Crystals that contain lanthanum: mean nearest-neighbour distance, density, formation energy and band gap

For 13 crystals that contain lanthanum we calculated mean nearest-neighbour distance, density, formation energy and band gap with r2SCAN+rVV10, using the unnamed code, and collected the results in the table.

```
crystal               structure  mean nearest-neighbour distance (Å)  density (g/cm³)  formation energy (eV/atom)  band gap (eV)
LaBiTe2O                 P4/nmm                                 2.73            7.081                      -1.738          0.682
La4Te3S3                    R3m                                 3.03            5.097                      -2.013          1.189
LaIr3Pb2                 P6/mmm                                 2.82           14.891                      -0.050          0.000
La3LuO6                      Cm                                 2.30            7.435                      -3.736          4.241
KLaTiO4                  P4/nmm                                 2.12            4.906                      -3.326          2.928
LaAlO3         cubic perovskite                                 2.05            6.589                      -3.695          3.995
LaBiS2O                  P4/nmm                                 2.52            6.260                      -2.027          1.093
LaBiSe2O                 P4/nmm                                 2.60            6.967                      -1.941          0.997
LaVSe4                    P-6m2                                 2.75            5.368                      -0.953          0.000
La2O3                     P-3m1                                 2.43            6.663                      -3.740          4.171
NaSr2LaTi4O12             P-42m                                 2.07            5.134                      -3.452          2.295
Ba2LaNbO6                  C2/m                                 2.17            6.244                      -3.359          3.615
La3YO6                       Cm                                 2.34            6.431                      -3.759          4.250
```

Replacing one element by its heavier group neighbours, as in LaBiS2O 1.093 eV, LaBiSe2O 0.997 eV, LaBiTe2O 0.682 eV, decreases the band gap each time. In most pairs, the crystal with the higher formation energy has the smaller band gap. La4Te3S3 and LaBiS2O go against this. The formation energy is -2.013 eV/atom for La4Te3S3 and -2.027 eV/atom for LaBiS2O, while the band gap is 1.189 eV for La4Te3S3 and 1.093 eV for LaBiS2O, so La4Te3S3 has the larger band gap despite its higher formation energy. Of the crystals in the table, 10 contain oxygen. Their mean band gap is 2.827 eV, and that of the others is 0.396 eV.